This table collects 7 crystals of space group I-4 together with their elastic constant C11 and Debye temperature. The values come from calculations with PET-OMAD-S, run in UPET 0.3.1. Unlike the other columns, the mean atomic mass is not calculated from the crystal structure but from the formula alone.

<table>
<tr><th>crystal</th><th>mean atomic mass (u)</th><th>C11 (GPa)</th><th>elastic Debye temperature (K)</th></tr>
<tr><td>In2CdTe4</td><td>121.78</td><td>35</td><td>155.07</td></tr>
<tr><td>ZnBeGeSnP4</td><td>48.70</td><td>117</td><td>408.48</td></tr>
<tr><td>Mg2SiSnN4</td><td>31.43</td><td>221</td><td>587.15</td></tr>
<tr><td>ZnGa2Se4</td><td>74.39</td><td>60</td><td>260.57</td></tr>
<tr><td>ZnHgSnSe4</td><td>100.08</td><td>40</td><td>179.53</td></tr>
<tr><td>Ge5SnPb4</td><td>131.07</td><td>58</td><td>153.61</td></tr>
<tr><td>Ba2WMoO8</td><td>56.87</td><td>93</td><td>271.10</td></tr>
</table>

Of all the crystals in the table, Mg2SiSnN4 has the highest elastic constant C11, 221 GPa, and In2CdTe4 has the lowest, 35 GPa. The elastic constant C11 and the mean atomic mass tend to move in opposite directions: where the elastic constant C11 is higher, the mean atomic mass is mostly lower. The trend is not followed by Ge5SnPb4 and In2CdTe4. The elastic constant C11 of Ge5SnPb4 is higher (58 GPa, against 35 GPa for In2CdTe4), while the mean atomic mass of Ge5SnPb4, at 131.07 u, is higher than the 121.78 u of In2CdTe4. A word of caution: whether all of these crystals can be made is not something these calculations can show. Some of them are only on paper.